### Computed defect formation energy, maximum shift of a host atom and outward shift of the neighbours of germanium vacancies

The values in the table were obtained from PET-OMat-S calculations in UPET 0.3.1 and cover the defect formation energy, maximum shift of a host atom and outward shift of the neighbours of 11 germanium vacancies.

<table>
<tr><th>crystal</th><th>crystal structure</th><th>defect</th><th>defect formation energy (eV)</th><th>max. shift of a host atom (Å)</th><th>mean outward shift of neighbours (Å)</th></tr>
<tr><td>Si3Ge4Sn</td><td>R3m</td><td>Ge vacancy (site 4 of 4), cell of 31 atoms</td><td>0.942</td><td>0.486</td><td>-0.44</td></tr>
<tr><td>Si2GeC</td><td>P3m1</td><td>Ge vacancy, cell of 35 atoms</td><td>-0.941</td><td>0.504</td><td>-0.39</td></tr>
<tr><td>SiGe4</td><td>I-4m2</td><td>Ge vacancy (site 2 of 5), cell of 49 atoms</td><td>2.878</td><td>0.483</td><td>-0.37</td></tr>
<tr><td>Si7Ge7Sn2</td><td>C2</td><td>Ge vacancy (site 1 of 4), cell of 31 atoms</td><td>2.664</td><td>0.437</td><td>-0.36</td></tr>
<tr><td>Si5Ge5Pb2</td><td>P3m1</td><td>Ge vacancy (site 5 of 5), cell of 35 atoms</td><td>2.489</td><td>0.286</td><td>-0.26</td></tr>
<tr><td>SiGe2</td><td>P3m1</td><td>Ge vacancy (site 7 of 8), cell of 35 atoms</td><td>3.343</td><td>0.358</td><td>-0.24</td></tr>
<tr><td>Si5Ge</td><td>P3m1</td><td>Ge vacancy (site 2 of 2), cell of 47 atoms</td><td>3.404</td><td>0.459</td><td>-0.19</td></tr>
<tr><td>Ti6Ni16Ge7</td><td>Fm-3m</td><td>Ge vacancy (site 2 of 2), cell of 28 atoms</td><td>2.301</td><td>0.115</td><td>-0.11</td></tr>
<tr><td>NiPdGe</td><td>P4/nmm</td><td>Ge vacancy, cell of 23 atoms</td><td>2.445</td><td>0.071</td><td>-0.04</td></tr>
<tr><td>SiGe5N8</td><td>Pm</td><td>Ge vacancy (site 2 of 5), cell of 27 atoms</td><td>8.855</td><td>0.132</td><td>0.02</td></tr>
<tr><td>ZrHfGe2O8</td><td>I-4</td><td>Ge vacancy (site 2 of 2), cell of 23 atoms</td><td>10.462</td><td>0.180</td><td>0.17</td></tr>
</table>

On the whole, the maximum shift of a host atom was smaller where the outward shift of the neighbours was larger, although the tendency was not strict. Against this tendency, the Ge vacancy in Si5Ge had a larger outward shift of the neighbours than the Ge vacancy in Si5Ge5Pb2 (-0.19 Å against -0.26 Å) but a maximum shift of a host atom that was larger (0.459 Å against 0.286 Å). Defects carried no charge in these calculations. Their energies were referenced to the pure elements, which served as the source and sink of the exchanged atoms.